We calculated the minimum direct gaps of 7 crystals of space group P4/nmm that contain arsenic with HSE06@PBE, using GPAW. The results are collected in the table. All structures had already been relaxed with PBEsol. The calculations here used those structures. Do not count the mean atomic mass among the results. You can work it out from the formula.

| crystal | minimum direct gap (eV) | mean atomic mass (u) |
|---|---|---|
| NaMgAs | 1.745 | 41 |
| KMgAs | 2.007 | 46 |
| NaCaAs | 1.867 | 46 |
| BaCdAsF | 1.650 | 86 |
| SrCdAsF | 1.726 | 73 |
| NbAsO5 | 5.463 | 35 |
| LiBeAs | 1.965 | 30 |

Which crystal has the largest minimum direct gap? It is NbAsO5, at 5.463 eV. The smallest belongs to BaCdAsF, at 1.650 eV. Now compare mean atomic mass and minimum direct gap. Crystals with a higher mean atomic mass mostly have a smaller minimum direct gap. This is a tendency, not a strict rule. Not every pair follows the trend. For KMgAs the mean atomic mass is 46 u and the minimum direct gap is 2.007 eV. For NaMgAs they are 41 u and 1.745 eV. So KMgAs has the higher mean atomic mass, but its minimum direct gap is larger.